Band gaps of crystals that contain cadmium

The entries in the table are the band gaps of 8 crystals that contain cadmium, computed with MS2 in VASP. The geometries entering these calculations come from an earlier relaxation with PBEsol. The mean atomic mass is simply obtained from the formula, whereas the other values come from the calculations.

| crystal | mean atomic mass (u) | band gap (eV) |
|---|---|---|
| Cd6AsP3 (R-3m) | 84 | 0.00 |
| CdPbTe2 (R-3m) | 144 | 0.00 |
| CdFe2O4 (I4_1/amd) | 41 | 1.26 |
| CdHgTeSe (P3m1) | 130 | 0.00 |
| CdSe (wurtzite) | 96 | 1.03 |
| CdZnS2 (P3m1) | 60 | 1.71 |
| SrCaCd4Sb4 (P-3m1) | 106 | 0.22 |
| CdCO3 (R-3c) | 34 | 3.20 |

Crystals with a higher mean atomic mass tend to have a smaller band gap, although the trend is not without exceptions. SrCaCd4Sb4 and Cd6AsP3 go against this trend. SrCaCd4Sb4 has the higher mean atomic mass of the two (106 u against 84 u), yet its band gap, 0.22 eV, is larger than that of Cd6AsP3, 0.00 eV.